Below are density and volume per atom of 8 crystals that contain germanium. None of the values is measured. They were computed in VASP 6.6.1 with PBE. The mean atomic mass is not a calculated result. It follows from the formula.

```
crystal            density (g/cm³)  mean atomic mass (u)  volume per atom (Å³)
TlGe (CsCl type)               9.1                138.50                 25.21
Zr3GeTe4 (P-3m1)               7.1                107.09                 25.06
PtGe3 (Fm-3m)                  9.7                103.24                 17.63
HfGe3 (Pmmn)                   9.0                 99.09                 18.31
Ge3Sn2 (P4/mmm)                6.0                 91.06                 25.03
Zr6RuGe (Pm-3)                 7.4                 90.13                 20.19
Ga2Ge2Se3 (P-62m)              2.6                 74.52                 47.22
Ge4N (P4/mmm)                  5.7                 60.91                 17.83
```

- The density spans from 2.6 g/cm³ for Ga2Ge2Se3 to 9.7 g/cm³ for PtGe3.
- Sorting by density roughly sorts by mean atomic mass too. The crystals with a higher density mostly show a higher mean atomic mass.
- HfGe3 goes against this trend. Its density is higher than that of Zr3GeTe4, 9.0 g/cm³ against 7.1 g/cm³. Yet its mean atomic mass is lower, 99.09 u against 107.09 u.
- Zr3GeTe4 has the heavier atoms. Yet HfGe3 is the denser crystal. The atoms of Zr3GeTe4 occupy 25.06 Å³ each, against 18.31 Å³. Density is mass over volume per atom. The extra volume outweighs the extra mass.
- TlGe and HfGe3 have nearly the same density: 9.1 g/cm³ and 9.0 g/cm³. Their mean atomic masses differ clearly: 138.50 u and 99.09 u.